**Calculated maximum shift of a host atom and defect formation energy of point defects in crystals that contain scandium**

All maximum shift of a host atom and defect formation energy values for the 10 point defects in crystals that contain scandium below were calculated in UPET at the PET-MAD-S 1.6 level.

| crystal | crystal structure | defect | max. shift of a host atom (Å) | defect formation energy (eV) |
|---|---|---|---|---|
| Sc6InCd | P-6m2 | Cd interstitial, cell of 25 atoms | 1.68 | 2.185 |
| Y3Sc2InP6 | P3m1 | P-on-Y antisite (site 3 of 3), cell of 48 atoms | 0.29 | 4.640 |
| Sc2ZnAl | Heusler | Sc vacancy, cell of 31 atoms | 0.24 | 2.268 |
| Sc4Ir7Si6 | Im-3m | Si vacancy, cell of 33 atoms | 0.18 | 3.150 |
| Sc6InN7 | C2/m | Sc vacancy (site 3 of 3), cell of 41 atoms | 0.15 | 8.478 |
| YSc2In2N5 | R3m | N vacancy (next to 6 Sc), cell of 29 atoms | 0.13 | 4.136 |
| ScNbC2 | R-3m | Sc vacancy, +1% biaxial strain in the (0001) plane, cell of 27 atoms | 0.08 | 7.763 |
| Sc4InN5 | R-3m | In-on-Sc antisite (site 2 of 2), cell of 30 atoms | 0.06 | 4.737 |
| Sc2InN3 | P-3m1 | N vacancy (next to 6 Sc), cell of 23 atoms | 0.05 | 4.767 |
| ScAlN2 | R-3m | N vacancy (next to 6 Sc), cell of 31 atoms | 0.04 | 5.046 |

The maximum shift of a host atom ranges from 0.04 Å for the N vacancy in ScAlN2 up to 1.68 Å for the Cd interstitial in Sc6InCd. In general, a larger maximum shift of a host atom goes along with a lower defect formation energy in this set. The Sc vacancy in Sc6InN7 and the In-on-Sc antisite in Sc4InN5 go against this: the Sc vacancy in Sc6InN7 has the larger maximum shift of a host atom of the two (0.15 Å against 0.06 Å), yet its defect formation energy is higher (8.478 eV against 4.737 eV). The energies listed are for neutral defects, where atoms are exchanged with the pure elements.